Point defects in crystals that contain phosphorus and their maximum shift of a host atom, defect formation energy and outward shift of the neighbours

Below you will find 10 point defects in crystals that contain phosphorus. Their maximum shift of a host atom, defect formation energy and outward shift of the neighbours were computed with SevenNet-0 in SevenNet.

<table>
<tr><th>crystal</th><th>crystal structure</th><th>defect</th><th>max. shift of a host atom (Å)</th><th>defect formation energy (eV)</th><th>mean outward shift of neighbours (Å)</th></tr>
<tr><td>Al4GaAsP4</td><td>Cm</td><td>Al vacancy (site 4 of 4), cell of 29 atoms</td><td>0.355</td><td>3.083</td><td>-0.3</td></tr>
<tr><td>CaMgHf2P4</td><td>P4/mmm</td><td>Ca vacancy, cell of 31 atoms</td><td>0.250</td><td>3.017</td><td>-0.2</td></tr>
<tr><td>B4P3N</td><td>Pmm2</td><td>P vacancy (site 2 of 2), cell of 31 atoms</td><td>0.430</td><td>2.932</td><td>0.3</td></tr>
<tr><td>Al5InAs3P3</td><td>Cm</td><td>Al-on-P antisite (site 1 of 3), cell of 24 atoms</td><td>0.234</td><td>2.383</td><td>0.1</td></tr>
<tr><td>In2AsP</td><td>R3m</td><td>In vacancy (next to 1 As and 3 P), cell of 27 atoms</td><td>0.449</td><td>2.133</td><td>-0.3</td></tr>
<tr><td>In5As3P2</td><td>R3m</td><td>In-on-As antisite (site 3 of 3), cell of 30 atoms</td><td>0.156</td><td>1.343</td><td>0.1</td></tr>
<tr><td>Al6Sb3As2P</td><td>P31m</td><td>P-on-Al antisite (next to 1 As and 3 Sb), cell of 36 atoms</td><td>0.064</td><td>1.333</td><td>-0.1</td></tr>
<tr><td>NbP</td><td>I4_1md</td><td>P vacancy, cell of 35 atoms</td><td>0.056</td><td>0.971</td><td>0.0</td></tr>
<tr><td>Sr2AgAuP2</td><td>P-6m2</td><td>Ag vacancy, cell of 23 atoms</td><td>0.159</td><td>0.395</td><td>0.0</td></tr>
<tr><td>In3AsP2</td><td>I-4m2</td><td>P-on-As antisite, cell of 30 atoms</td><td>0.067</td><td>0.013</td><td>-0.1</td></tr>
</table>

Sorting by maximum shift of a host atom does not bring any clear order into outward shift of the neighbours for this set. The defects are neutral, and their energies are for atoms exchanged with the pure elements.